# Calculated formation energy, density and mean nearest-neighbour distance of crystals that contain tantalum

The following table gives the formation energy, density and mean nearest-neighbour distance of 10 crystals that contain tantalum, as calculated in MACE with MACE-MPA-0. Unlike the other columns, the mean atomic mass comes from the formula alone, not from the calculations.

```
crystal            structure  mean atomic mass (u)  formation energy (eV/atom)  density (g/cm³)  mean nearest-neighbour distance (Å)
Ta2SbAsO8               Pnn2                    57                      -2.362             6.76                                 1.92
Sc2TaNbO8                 Cm                    41                      -3.153             5.18                                 1.97
TaNb3N4                   Pm                    64                      -0.831             8.39                                 2.04
TaCr2CN2                Amm2                    54                      -0.429             9.82                                 2.08
Sr2TiTaO6              Fm-3m                    50                      -3.199             6.45                                 2.17
TaAgO3      cubic perovskite                    67                      -2.138             8.69                                 2.17
KTaO3       cubic perovskite                    54                      -2.816             6.80                                 2.18
Ta2MoN3                  R32                    83                      -0.844            13.03                                 2.21
Ta3Nb3B4C2             P-3m1                    74                      -0.614            10.32                                 2.28
Ta2WSi4Ge2                C2                    89                      -0.299            10.18                                 2.58
```

The density ranges from 5.18 g/cm³ for Sc2TaNbO8 to 13.03 g/cm³ for Ta2MoN3. In most cases, a higher mean atomic mass goes together with a higher density. Compare TaNb3N4 and TaCr2CN2: the mean atomic mass is higher for TaNb3N4 (64 u as opposed to 54 u), yet the density of TaNb3N4 is lower, at 8.39 g/cm³ against 9.82 g/cm³. Density equals mean atomic mass divided by volume per atom. For TaNb3N4, the mean atomic mass is higher than for TaCr2CN2, but the volume per atom is 12.751 Å³ against 9.154 Å³. The larger volume explains why TaNb3N4 is still the less dense of the two. Taking the 5 crystals that contain oxygen as one group, their mean density is 6.78 g/cm³. The remaining crystals have a mean of 10.35 g/cm³.